# Films with (101) faces, calculated mean nearest-neighbour distance, surface energy, density of states near the Fermi level and work function

For 6 films with (101) faces, the mean nearest-neighbour distance, surface energy, density of states near the Fermi level and work function were calculated with r2SCAN in the unnamed plane-wave code. The values are given below.

```
crystal      crystal structure    film  mean nearest-neighbour distance (Å)  surface energy (J/m²)  DOS within 0.2 eV of the Fermi level (states/eV per atom)  work function (eV)
Hf3Si2(101)             P4/mbm   8.0 Å                               2.6051                   2.48                                                       0.73               3.760
Zr2Fe(101)              I4/mcm  10.4 Å                               2.5526                   1.94                                                       1.07               3.775
TaMoN(101)              P4/nmm   8.6 Å                               2.1316                   3.43                                                       0.49               4.623
Ni4Mo(101)                I4/m   6.0 Å                               2.4069                   3.05                                                       1.24               4.789
VO2(101)              P4_2/mnm   9.5 Å                               1.7708                   0.97                                                       0.27               5.153
CuO(101)              P4_2/mmc  10.2 Å                               1.8721                   0.80                                                       0.58               5.406
```

A larger mean nearest-neighbour distance tends to go with a smaller work function, though not in every case. An exception is Ni4Mo(101): its mean nearest-neighbour distance is larger than that of TaMoN(101) (2.4069 Å against 2.1316 Å), yet its work function is larger (4.789 eV against 4.623 eV). The largest work function in the table is found for CuO(101) (5.406 eV), the smallest for Hf3Si2(101) (3.760 eV).